The table collects PBE results from the unnamed code for the maximum gap near the Fermi level, maximum shift of a host atom and defect formation energy of 8 point defects in crystals that contain fluorine.

| crystal | crystal structure | defect | max. gap near the Fermi level (eV) | max. shift of a host atom (Å) | defect formation energy (eV) |
|---|---|---|---|---|---|
| CsHgF3 | P4/mmm | F vacancy (site 1 of 2), +2% biaxial strain in the (001) plane, cell of 29 atoms | 0.557 | 0.3 | 2.8 |
| BaCdPF | P4/nmm | F vacancy, cell of 31 atoms | 0.867 | 0.1 | 6.1 |
| NaFeF3 | Cmcm | Li interstitial, cell of 31 atoms | 1.026 | 0.2 | −0.5 |
| Cs4PtIrF12 | P-3m1 | Cs vacancy (site 2 of 2), cell of 35 atoms | 1.675 | 0.7 | 4.4 |
| NaSb3F10 | P6_3 | F vacancy (site 2 of 4), cell of 27 atoms | 2.456 | 0.2 | 4.6 |
| CaClF | P6_3/mmc | F vacancy, cell of 23 atoms | 4.292 | 0.1 | 6.3 |
| SrCa2F6 | I4/mmm | F vacancy (10-fold site), cell of 35 atoms | 5.410 | 0.1 | 6.5 |
| RbBe2BO3F2 | R32 | Be vacancy, cell of 35 atoms | 5.487 | 0.4 | 10.0 |

The highest defect formation energy belongs to the Be vacancy in RbBe2BO3F2, with 10.0 eV. At the other end, the defect formation energy of the Li interstitial in NaFeF3 is lowest, with −0.5 eV. A higher defect formation energy largely goes together with a larger maximum gap near the Fermi level, though not for every pair of crystals. The tendency does not hold for the F vacancy in BaCdPF and the Cs vacancy in Cs4PtIrF12. With a defect formation energy of 6.1 eV, the F vacancy in BaCdPF exceeds the Cs vacancy in Cs4PtIrF12 (4.4 eV) in this respect, but its maximum gap near the Fermi level of 0.867 eV is smaller than that of the Cs vacancy in Cs4PtIrF12, which is 1.675 eV.